### Volume per atom and density of crystals of space group Cm

Listed below are 10 crystals of space group Cm together with their volume per atom and density. These values were obtained from calculations with r2SCAN performed in the unnamed plane-wave code. The column for the mean atomic mass was determined by the formula of each compound, not by the calculations.

```
crystal  volume per atom (Å³)  mean atomic mass (u)  density (g/cm³)
PtS2                    20.33                  86.4              7.1
In3BAs4                 24.32                  81.9              5.6
InB3As4                 16.92                  55.9              5.5
ZnS                     19.60                  48.7              4.1
Ga4P3N                  17.75                  48.2              4.5
Ga4PN3                  13.38                  44.0              5.5
Zn7BeO8                 11.07                  37.2              5.6
YAl7N8                  11.28                  24.4              3.6
AlB3P4                  13.75                  22.9              2.8
AlN                     10.42                  20.5              3.3
```

Among these crystals, AlN had the smallest volume per atom (10.42 Å³) and In3BAs4 the largest (24.32 Å³). On the whole, the volume per atom increased with the mean atomic mass, so that crystals with a higher mean atomic mass mostly had a larger volume per atom. An exception to this tendency was Zn7BeO8: its mean atomic mass was higher than that of AlB3P4 (37.2 u against 22.9 u), yet its volume per atom was smaller (11.07 Å³ against 13.75 Å³). Separating the 3 crystals that contain aluminium from the others gave a mean volume per atom of 11.82 Å³ for the former and 17.62 Å³ for the latter.